For 17 crystals of space group P3m1, the bulk modulus and Debye temperature below were calculated with PBEsol in the unnamed plane-wave code.

```
crystal      bulk modulus (GPa)  elastic Debye temperature (K)
Ga5InAs6                   64.3                         304.41
Ti2CoNi2Si4               174.0                         520.42
AlB2SbAs2                  95.2                         462.58
Si11Sn                     85.8                         499.63
TiCoN2                    263.9                         649.20
MgHfN2                    179.0                         421.70
HgCdSe2                    51.4                         157.69
Al2Ga4P3N3                116.5                         510.82
Ga6AsPN4                  124.1                         467.89
HfCdN2                    180.5                         352.80
Cd5HgSe3S3                 56.1                         189.00
KTiTlF6                    29.7                         197.29
CuAgRu                    192.6                         333.26
MgZnHgTe3                  41.8                         168.54
CoNi2Mo2Si4               192.1                         447.36
SiGe11                     69.4                         356.45
TiNb4CN4                  312.1                         744.01
```

Where the Debye temperature is higher, the bulk modulus tends to be higher as well. Compare Si11Sn and CuAgRu: Si11Sn has the higher Debye temperature (499.63 K, 333.26 K), but the lower bulk modulus (85.8 GPa, 192.6 GPa). Another exception follows from AlB2SbAs2 and HfCdN2. Although AlB2SbAs2 has a higher Debye temperature (462.58 K, against 352.80 K for HfCdN2), its bulk modulus is lower: 95.2 GPa against 180.5 GPa. For the 3 crystals that contain mercury, the mean Debye temperature is 171.74 K. For the rest it is 447.70 K. At 744.01 K, the Debye temperature of TiNb4CN4 is the highest. At 157.69 K, that of HgCdSe2 is the lowest.